The data set contains 11 nickel-doped crystals. For each, the distance to the site's neighbours, substitution energy and change in volume per atom were calculated with PET-OMat-S, using UPET.

\begin{tabular}{lrrrrr}
\hline
crystal & crystal structure & defect & mean distance to neighbours (Å) & substitution energy (eV) & change in volume (\%) \\
\hline
LiAg2 & P-3m1 & Ni-doped, cell of 27 atoms & 2.83 & 0.74 & -1.961 \\
Pd2Pt & P-3m1 & Ni-doped, cell of 24 atoms & 2.75 & 0.13 & -0.996 \\
ThAl2 & cubic Laves & Ni-doped, cell of 24 atoms & 2.73 & -0.30 & -1.824 \\
RhMo & R-3m & Ni-doped, −1\% biaxial strain in the (0001) plane, cell of 32 atoms & 2.71 & 0.36 & -0.261 \\
MnAl12 & Im-3 & Ni-doped, cell of 26 atoms & 2.71 & -0.52 & -2.209 \\
Rh & fcc & Ni-doped, cell of 27 atoms & 2.69 & 0.22 & -0.694 \\
ZrTi3Si4 & Cmc2\_1 & Ni-doped, cell of 32 atoms & 2.58 & 0.65 & -0.158 \\
AlCo2Si2 & P-3m1 & Ni-doped, cell of 45 atoms & 2.50 & 0.03 & 0.188 \\
Fe7Co & Im-3m & Ni-doped, cell of 32 atoms & 2.48 & 0.22 & 0.096 \\
Co2B & I4/mcm & Ni-doped, cell of 24 atoms & 2.46 & 0.07 & 0.019 \\
CoB & Pnma & Ni-doped, cell of 32 atoms & 2.14 & 0.21 & 0.132 \\
\hline
\end{tabular}

Across the table, the distance to the site's neighbours mostly falls as the change in volume per atom rises, though not in every case. The tendency does not hold for Ni-doped Pd2Pt and Ni-doped MnAl12. Although the change in volume per atom of Ni-doped Pd2Pt is larger (−0.996 % compared with −2.209 %), its distance to the site's neighbours, 2.75 Å, is larger than that of Ni-doped MnAl12, 2.71 Å. Ni-doped AlCo2Si2 and Ni-doped Co2B also do not follow the tendency. The change in volume per atom of Ni-doped AlCo2Si2 is 0.188 % and that of Ni-doped Co2B is 0.019 %, so Ni-doped AlCo2Si2 has the larger change in volume per atom. Its distance to the site's neighbours, however, is 2.50 Å, which is larger than the 2.46 Å of Ni-doped Co2B. Defect energies are given for neutral defects, with atoms exchanged with the pure elements.